**Density, elastic constant C11 and bulk modulus of crystals with the half-Heusler structure**

The following table gives the density, elastic constant C11 and bulk modulus of 19 crystals with the half-Heusler structure. The values are results of PBEsol calculations carried out in GPAW.

| crystal | density (g/cm³) | C11 (GPa) | bulk modulus (GPa) |
|---|---|---|---|
| NbCoSi | 6.89 | 365 | 209.44 |
| TaFeSb | 11.66 | 355 | 192.48 |
| NbFeAs | 8.28 | 354 | 207.48 |
| TaNiSi | 10.04 | 305 | 202.49 |
| TiNiSi | 5.32 | 292 | 172.60 |
| HfCoSi | 9.34 | 264 | 166.17 |
| TiOsTe | 10.74 | 260 | 176.06 |
| ScNiP | 5.05 | 243 | 143.66 |
| TiRuTe | 8.27 | 242 | 163.11 |
| ZrPtSn | 10.60 | 227 | 147.84 |
| YNiSb | 7.28 | 210 | 102.09 |
| VWSi | 8.71 | 166 | 163.37 |
| ScPdSb | 7.30 | 165 | 111.88 |
| InNiSn | 8.43 | 162 | 95.94 |
| MgCuSn | 5.89 | 123 | 72.73 |
| NaZnP | 3.58 | 112 | 55.73 |
| CaMgGe | 3.00 | 98 | 44.23 |
| SrMgGe | 3.60 | 86 | 38.61 |
| LiAlSn | 3.89 | 82 | 48.07 |

No crystal in the table exceeds TaFeSb in density (11.66 g/cm³), and none falls below CaMgGe (3.00 g/cm³). The density and the bulk modulus broadly go together: crystals whose density is higher mostly have a higher bulk modulus. The tendency fails for ZrPtSn relative to NbCoSi: the density is higher for ZrPtSn (10.60 g/cm³, as against 6.89 g/cm³), whereas the bulk modulus is lower (147.84 GPa, as against 209.44 GPa). The 3 crystals that contain magnesium have a mean density of 4.16 g/cm³, the remainder one of 7.84 g/cm³. The density hardly separates NbFeAs (8.28 g/cm³) from InNiSn (8.43 g/cm³), yet the bulk modulus does, at 207.48 GPa and 95.94 GPa.